Calculations with revPBE in SIESTA gave the maximum atomic spin moment, band gap and mean nearest-neighbour distance of 6 crystals of three elements. The table below shows the results.

| crystal | max. spin moment of an atom (μB) | band gap (eV) | mean nearest-neighbour distance (Å) |
|---|---|---|---|
| NiWO4 (P2/c) | 1.59 | 0.622 | 1.903 |
| TaVO4 (Cmmm) | 1.82 | 0.000 | 2.005 |
| NbCr3N4 (P4/mmm) | 2.73 | 0.000 | 2.086 |
| BiFeO3 (cubic perovskite) | 3.11 | 0.000 | 2.119 |
| CrSeO4 (C2/c) | 3.63 | 0.197 | 1.796 |
| CrFeO3 (R32) | 3.76 | 0.508 | 1.968 |

The band gap and the mean nearest-neighbour distance tend to move in opposite directions. A larger band gap usually goes with a smaller mean nearest-neighbour distance. Compare NiWO4 and CrSeO4. The band gap is 0.622 eV for NiWO4 and 0.197 eV for CrSeO4. The mean nearest-neighbour distance is 1.903 Å for NiWO4 and 1.796 Å for CrSeO4. So NiWO4 has the larger band gap but the larger mean nearest-neighbour distance.